We report here the outward shift of the neighbours, defect formation energy, maximum shift of a host atom and gap between filled and empty levels of 9 selenium vacancies in crystals that contain selenium, as calculated at the rev-vdW-DF2 level in VASP 6.6.1.

| crystal | crystal structure | defect | mean outward shift of neighbours (Å) | defect formation energy (eV) | max. shift of a host atom (Å) | gap between filled and empty levels (eV) |
|---|---|---|---|---|---|---|
| WMo3Te5Se3 | P3m1 | Se vacancy (site 3 of 3), cell of 35 atoms | 0.23 | 3.17 | 0.4 | 0.00 |
| Mo2Te3Se | P3m1 | Se vacancy, cell of 23 atoms | −0.03 | 3.43 | 0.0 | 0.00 |
| MoSe2 | P6_3/mmc | Se vacancy, +3.6% biaxial strain in the (0001) plane, cell of 23 atoms | −0.03 | 2.38 | 0.0 | 0.03 |
| Mo2Se3S | C2/m | Se vacancy (site 3 of 3), cell of 23 atoms | −0.04 | 2.98 | 0.1 | 0.19 |
| GeSb2Te3Se | R3m | Se vacancy, cell of 27 atoms | −0.07 | 1.55 | 0.1 | 0.16 |
| Ga2TeSe | P6_3mc | Se vacancy, cell of 31 atoms | −0.09 | 2.91 | 0.5 | 0.08 |
| WTeSe | P-3m1 | Se vacancy, cell of 23 atoms | −0.11 | 3.39 | 0.1 | 0.41 |
| Sb4Te2Se3S | Cm | Se vacancy (site 3 of 3), cell of 29 atoms | −0.14 | 1.65 | 0.5 | 0.48 |
| GaInSe2 | P3m1 | Se vacancy (site 1 of 6), cell of 35 atoms | −0.29 | 2.95 | 0.3 | 0.23 |

In general, the gap between filled and empty levels tends to be smaller where the outward shift of the neighbours is larger. This tendency is not without exceptions. The Se vacancy in Mo2Se3S has a larger outward shift of the neighbours than the Se vacancy in Ga2TeSe (−0.04 Å against −0.09 Å), yet its gap between filled and empty levels is larger (0.19 eV against 0.08 eV). Of the crystals in the table, 4 contain molybdenum. Their mean gap between filled and empty levels is 0.06 eV, whereas the remaining crystals average 0.27 eV. Defect energies refer to neutral defects and to atoms exchanged with the pure elements.